The following table gives formation energy and volume per atom for 13 crystals of three elements. The values were obtained from PBE calculations performed with VASP. The mean atomic mass column follows from the formulas and is not an outcome of the calculations.

```
crystal     structure  formation energy (eV/atom)  volume per atom (Å³)  mean atomic mass (u)
Cu3Ag3N2        P-4m2                       0.525                 17.08                  67.8
Ba2SrMn5         Ama2                       0.519                 26.20                  79.6
Zn4Cr3Cu        Im-3m                       0.176                 14.13                  60.1
CrGeAs           Pbca                       0.105                 17.57                  66.5
ScAuC          P6_3mc                       0.089                 15.30                  84.6
Ga2Cu9Au         P3m1                       0.032                 13.36                  75.7
Ho2Mn15Ir2       R-3m                      -0.046                 13.61                  81.0
Sm4InFe         F-43m                      -0.162                 26.93                 128.7
Ca2Fe5B4         Fmmm                      -0.230                 11.90                  36.6
K5NiAs2      P6_3/mmc                      -0.291                 34.00                  50.5
Ta3Te5Se           Cm                      -0.313                 25.50                 140.0
Sn2SeS          Fd-3m                      -0.417                 26.33                  87.1
ScCo6P4         P-6m2                      -0.806                 11.46                  47.5
```

No clear relation between mean atomic mass and formation energy is evident in this table. A close agreement in mean atomic mass between Ba2SrMn5 (79.6 u) and Ho2Mn15Ir2 (81.0 u) is not reflected in their formation energy, which is 0.519 eV/atom for Ba2SrMn5 and -0.046 eV/atom for Ho2Mn15Ir2. The formation energy ranges from -0.806 eV/atom for ScCo6P4 to 0.525 eV/atom for Cu3Ag3N2.

A slight overestimate of volume is typical of PBE, and the densities are accordingly somewhat lower than measured.